Calculated electron affinity, ionisation energy and band gap of films that contain carbon

The table lists the electron affinity, ionisation energy and band gap of 13 films that contain carbon, which I calculated with PBEsol in GPAW.

| crystal | crystal structure | film | electron affinity (eV) | ionisation energy (eV) | band gap (eV) |
|---|---|---|---|---|---|
| CdCN2(110) | I-42d | 3.4 Å | 2.9 | 5.468 | 2.518 |
| PbCO3(010) | – | 8 Å, O at the surface | 3.3 | 6.858 | 3.540 |
| BaCSNCl(010) | P2_1/m | 9.1 Å | 1.8 | 5.705 | 3.951 |
| Cs2PtC2(11-20) | P-3m1 | 8.4 Å | 1.6 | 2.299 | 0.742 |
| GeC(10-10) | wurtzite | 11.2 Å, H-capped | 1.9 | 4.377 | 2.510 |
| Rb4PdPtC4(010) | C2/m | 10.7 Å | 1.2 | 2.275 | 1.064 |
| Y2SeC(11-20) | – | 7 Å, Se at the surface | 2.6 | 3.361 | 0.732 |
| NaC(110) | I4_1/acd | 9.5 Å | 1.6 | 4.896 | 3.256 |
| Sr2CN2Cl2(010) | C2/m | 8.5 Å | 1.6 | 4.899 | 3.286 |
| SiC(110) | zinc blende | 12.3 Å, H-capped | 3.4 | 5.064 | 1.687 |
| Si2CSO(010) | Cc | 6.2 Å | 2.9 | 6.497 | 3.593 |
| Pb3C3S2O7(010) | – | 8 Å, S at the surface | 3.5 | 5.646 | 2.193 |
| SnC(10-10) | wurtzite | 6.1 Å, H-capped | 2.3 | 4.612 | 2.286 |

- The ionisation energy ranges from 2.275 eV for Rb4PdPtC4(010) to 6.858 eV for PbCO3(010).
- In general, where the ionisation energy is higher, the band gap tends to be larger too.
- One exception is Pb3C3S2O7(010): its ionisation energy is higher than that of NaC(110) (5.646 eV against 4.896 eV), yet its band gap is smaller (2.193 eV against 3.256 eV).
- I also see the tendency broken for SiC(110) against GeC(10-10). With 5.064 eV, SiC(110) has a higher ionisation energy than GeC(10-10) (4.377 eV), while its band gap (1.687 eV) is smaller than that of GeC(10-10) (2.510 eV).